Here we collect the minimum direct gap and lattice parameter a of 9 crystals of space group R-3c that contain oxygen. The values come from calculations with WC, run in GPAW.

\begin{tabular}{lrr}
\hline
crystal & minimum direct gap (eV) & a (Å) \\
\hline
In2O3 & 1.2 & 5.51 \\
ScGaO3 & 3.8 & 5.31 \\
TeO3 & 1.5 & 4.95 \\
InBO3 & 3.3 & 4.85 \\
ScBO3 & 4.2 & 4.76 \\
ZnCO3 & 4.6 & 4.65 \\
MgCO3 & 5.7 & 4.65 \\
GaBO3 & 3.9 & 4.61 \\
AlBO3 & 5.9 & 4.48 \\
\hline
\end{tabular}

AlBO3 has the largest minimum direct gap in the table, 5.9 eV. In2O3 has the smallest, 1.2 eV. The minimum direct gap and the lattice parameter a tend to move in opposite directions. A larger minimum direct gap usually goes with a smaller lattice parameter a.

ZnCO3 and GaBO3 go against this trend. ZnCO3 has the larger minimum direct gap of the two, 4.6 eV against 3.9 eV. Yet its lattice parameter a is larger: 4.65 Å against 4.61 Å. The series AlBO3 5.9 eV, GaBO3 3.9 eV, InBO3 3.3 eV changes one element down a group. Its minimum direct gap goes down at each step.